Minimum direct gaps computed for crystals that contain barium

For 11 crystals that contain barium, minimum direct gaps were calculated with optB86b-vdW using VASP 6.6.1. The results are given below. Atomic positions and cell parameters were taken from a preceding PBE relaxation. Mean atomic masses are obtained from the formulas, not from the calculations.

| crystal | structure | minimum direct gap (eV) | mean atomic mass (u) |
|---|---|---|---|
| Ba2SI2 | Ibam | 2.654 | 112.1 |
| BaSrTi2O6 | I4mm | 1.799 | 41.7 |
| BaCaTi2O6 | I4mm | 2.080 | 36.9 |
| BaHfAl2O6 | R32 | 3.143 | 46.6 |
| Ba2I2O | Ibam | 3.173 | 108.9 |
| BaMgTeS | R3m | 1.781 | 80.3 |
| Ba2NaTa3O10 | P4/mmm | 2.449 | 62.5 |
| BaMgTeSe | R3m | 1.691 | 92.1 |
| BaTi2SnO6 | I4mm | 2.365 | 44.8 |
| BaZrO3 | I4/mcm | 3.191 | 55.3 |
| BaTi2PbO6 | I4mm | 2.105 | 53.6 |

Sorting the entries by minimum direct gap does not produce any recognizable order in mean atomic mass.